This entry recorded the density of states near the Fermi level and distance to the site's neighbours of 13 hafnium-doped crystals that contain nitrogen. All values were calculated at the PBEsol level with VASP 6.6.1.

| crystal | crystal structure | defect | DOS within 0.4 eV of the Fermi level (states/eV per atom) | mean distance to neighbours (Å) |
|---|---|---|---|---|
| ZrMoN2 | P-6m2 | Hf-doped, cell of 36 atoms | 0.521 | 2.261 |
| TaNb2N3 | Amm2 | Hf-doped, cell of 30 atoms | 0.232 | 2.240 |
| Sc8CN3 | R-3m | Hf-doped, cell of 24 atoms | 0.673 | 2.180 |
| ScN | rock salt | Hf-doped, cell of 32 atoms | 0.069 | 2.205 |
| ZrTiN2 | P4/mmm | Hf-doped, cell of 32 atoms | 0.380 | 2.226 |
| CaN2 | I4/mmm | Hf-doped, cell of 24 atoms | 0.418 | 2.396 |
| ZrTiTa2N4 | Pmm2 | Hf-doped, −1% biaxial strain in the (001) plane, cell of 32 atoms | 0.356 | 2.207 |
| ZrTiTe2N | – | Hf-doped, sheet, cell of 35 atoms | 0.451 | 2.228 |
| Zr2TaNbN4 | Pmm2 | Hf-doped, cell of 32 atoms | 0.339 | 2.223 |
| TiMoN2 | P-3m1 | Hf-doped, cell of 36 atoms | 0.340 | 2.167 |
| Zr2InN | P6_3/mmc | Hf-doped, cell of 32 atoms | 0.395 | 2.210 |
| YSc2N3 | P-3m1 | Hf-doped, cell of 24 atoms | 0.088 | 2.232 |
| Zr3CN2 | P-3m1 | Hf-doped, cell of 24 atoms | 0.301 | 2.286 |

The largest distance to the site's neighbours was calculated for Hf-doped CaN2, at 2.396 Å, and the smallest distance to the site's neighbours for Hf-doped TiMoN2, at 2.167 Å. The density of states near the Fermi level of a crystal here gave no useful indication of its distance to the site's neighbours.